Below are 12 films that contain copper with their work function and density of states near the Fermi level. All values were calculated with LDA in SIESTA. For the geometries, I used structures that had been relaxed with PBEsol beforehand.

```
crystal,crystal structure,film,work function (eV),DOS within 0.2 eV of the Fermi level (states/eV per atom)
Hf4CuAg(100),C2/m,11.3 Å,3.58,1.500
Y2NiCuGe(100),–,"8 Å, Cu at the surface",3.54,0.828
ZrCuSi2(100),P4/nmm,5.5 Å,4.24,0.538
SrNiCuAs2(100),I-4m2,6.2 Å,3.64,0.534
CuAsS(001),Pnma,8.1 Å,4.99,0.526
ZrCuSiP(100),P4/nmm,7.1 Å,4.77,0.475
YCuAuSi2(100),–,"8 Å, Au at the surface",4.45,0.464
Al5Cu(100),Cmmm,7.9 Å,4.34,0.405
Cu4Ag3Pt(11-20),R3m,5.4 Å,4.62,0.357
Zn2Cu5(001),C2/m,11.6 Å,4.78,0.326
Cu3Sn(100),Pmmn,8.5 Å,4.77,0.305
CuAu2(001),C2/c,9.1 Å,5.51,0.273
```

- CuAu2(001) has the largest work function in the table, at 5.51 eV, and Y2NiCuGe(100) the smallest, at 3.54 eV.
- The table suggests that the work function tends to be smaller in crystals whose density of states near the Fermi level is higher, at least as a rule.
- Take CuAsS(001) and Cu4Ag3Pt(11-20), which do not fit: the density of states near the Fermi level of CuAsS(001) is higher (0.526 states/eV per atom, against 0.357 states/eV per atom for Cu4Ag3Pt(11-20)), whilst its work function is larger (4.99 eV, against 4.62 eV).
- The density of states near the Fermi level hardly differs between SrNiCuAs2(100) (0.534 states/eV per atom) and CuAsS(001) (0.526 states/eV per atom), whereas the work function does: 3.64 eV for SrNiCuAs2(100), 4.99 eV for CuAsS(001).